Calculations with r2SCAN in VASP gave the lattice parameter a and density of 13 crystals with the fluorite structure. The table shows the results. The mean atomic mass comes from the chemical formula, not from the calculations.

```
crystal  mean atomic mass (u)  a (Å)  density (g/cm³)
TeS2                       64  6.520              4.6
TiO2                       27  4.803              4.8
AlAs2                      59  6.231              4.9
CoSi2                      38  5.314              5.1
CrO2                       28  4.678              5.5
CuO2                       32  4.812              5.6
SiSn2                      89  6.767              5.7
AlCu2                      51  5.635              5.7
SnSe2                      92  6.813              5.8
PbF2                       82  5.917              7.9
PbO2                       80  5.330             10.5
HfO2                       70  5.034             11.0
TiHg2                     150  6.452             11.1
```

There is a trend between the mean atomic mass and the lattice parameter a. Crystals with a higher mean atomic mass mostly show a larger lattice parameter a. PbF2 and TeS2 break the pattern. The mean atomic mass is 82 u for PbF2 and 64 u for TeS2. The lattice parameter a is 5.917 Å for PbF2 and 6.520 Å for TeS2, so that of PbF2 is smaller.